## Calculated minimum direct gaps for a set of crystals of four elements

VASP calculations with HSE06 give the minimum direct gaps of the 15 crystals of four elements listed here. The calculations use structures previously relaxed with PBEsol. The mean atomic mass requires no calculation beyond the formula.

```
crystal               mean atomic mass (u)  minimum direct gap (eV)
ZrHf2GeO8 (I-42m)                       54                    6.146
LaCN2Cl (P2_1/m)                        43                    5.156
Ba2ScTaO6 (Fm-3m)                       60                    4.675
Zr2HfTiO8 (C222)                        45                    4.593
HfTiSi2O8 (I-4m2)                       34                    4.380
ZrHf2TiO8 (P2/m)                        52                    3.982
Cd2WMoO8 (P2)                           53                    3.957
Ba2LaVO6 (C2/m)                         56                    2.991
Sr2Mg3As2O2 (I4/mmm)                    48                    2.044
Al2InAsP2 (Imm2)                        51                    1.904
Ba3V4Pb3S16 (C2/m)                      67                    1.867
KTl2AsO4 (I-42m)                        73                    1.648
CsSr2AsCl2 (P-6m2)                      76                    1.116
Zn2Cd3Hg3Se8 (Cmm2)                    106                    1.078
GaInAsP (R3m)                           73                    0.720
```

The minimum direct gap ranges from 0.720 eV for GaInAsP to 6.146 eV for ZrHf2GeO8. A higher mean atomic mass tends to go with a smaller minimum direct gap. The trend does not hold for Ba2ScTaO6 and Sr2Mg3As2O2: with a higher mean atomic mass (60 u against 48 u), Ba2ScTaO6 has a larger minimum direct gap (4.675 eV against 2.044 eV). Crystals that contain arsenic (5 in total) average 1.486 eV in minimum direct gap, the others 3.882 eV.